The table lists the volume per atom, density and maximum atomic spin moment of 11 crystals that contain nickel, calculated with r2SCAN in the unnamed code. Of the listed quantities, the mean atomic mass is the one that does not depend on the calculations, since the formula determines it.

| crystal | volume per atom (Å³) | density (g/cm³) | max. spin moment of an atom (μB) | mean atomic mass (u) |
|---|---|---|---|---|
| Fe4Ni (R-3m) | 11.828 | 7.92 | 2.97 | 56.4 |
| Sr2NiMoO6 (I4/m) | 12.113 | 5.84 | 1.66 | 42.6 |
| FeNi2Pt (P4/mmm) | 12.257 | 12.47 | 3.37 | 92.1 |
| MnFeCoNi (P4mm) | 11.924 | 7.95 | 3.65 | 57.1 |
| NiMoO4 (Cmcm) | 12.497 | 4.84 | 1.67 | 36.4 |
| Co3NiCu8Ag4 (P3m1) | 12.975 | 9.40 | 2.11 | 73.5 |
| CoNiPt2 (P4/mmm) | 13.315 | 15.83 | 2.22 | 126.9 |
| NiPd (P4/mmm) | 12.908 | 10.62 | 0.98 | 82.6 |
| Fe2CoNi2 (I4mm) | 11.345 | 8.43 | 3.13 | 57.6 |
| MnNi2Sn (Heusler) | 13.636 | 8.86 | 3.85 | 72.8 |
| MnNi4Pd2Pt (P4mm) | 12.779 | 11.33 | 3.80 | 87.2 |

With 3.85 μB, the maximum atomic spin moment of MnNi2Sn is the largest in the table. The maximum atomic spin moment of NiPd, 0.98 μB, is the smallest. The density does not rise or fall with the maximum atomic spin moment in any consistent manner here. Averaged over the 3 crystals that contain manganese, the maximum atomic spin moment comes to 3.77 μB, compared with 2.26 μB for the rest.